# A computational survey of formation energy, band gap and effective electron mass in crystals of space group Cmc2_1 that contain selenium

Using VASP 6.6.1 at the PBE level, we have calculated the formation energy, band gap and effective electron mass of 6 crystals of space group Cmc2_1 that contain selenium. The results are collected in the table below. Values of the mean atomic mass are derived from the formula rather than from the calculations.

| crystal | formation energy (eV/atom) | band gap (eV) | mean atomic mass (u) | electron mass (mₑ) |
|---|---|---|---|---|
| Zn3Te2Se | −0.53 | 1.0 | 88.4 | 0.08 |
| Cd3Se2S | −0.62 | 0.6 | 87.9 | 0.07 |
| Zn2CdSe3 | −0.67 | 0.9 | 80.0 | 0.08 |
| CsKSe3 | −0.82 | 0.8 | 81.8 | 0.58 |
| Cs2Se3 | −0.84 | 0.8 | 100.5 | 0.55 |
| Cs2TeSe2 | −0.86 | 0.8 | 110.3 | 0.53 |

Values of the effective electron mass range from 0.07 mₑ for Cd3Se2S to 0.58 mₑ for CsKSe3. On the whole, the data show an inverse tendency, with a smaller effective electron mass mostly found alongside a higher formation energy. One exception is CsKSe3 relative to Cs2TeSe2. The formation energy is −0.82 eV/atom for CsKSe3 and −0.86 eV/atom for Cs2TeSe2, but the effective electron mass of CsKSe3, 0.58 mₑ, is larger than the 0.53 mₑ of Cs2TeSe2. Averaged over the 3 crystals that contain caesium, the effective electron mass is 0.55 mₑ. For the other crystals the mean is 0.08 mₑ. The band gaps reported here, being obtained with PBE, are likely to be smaller than measured ones.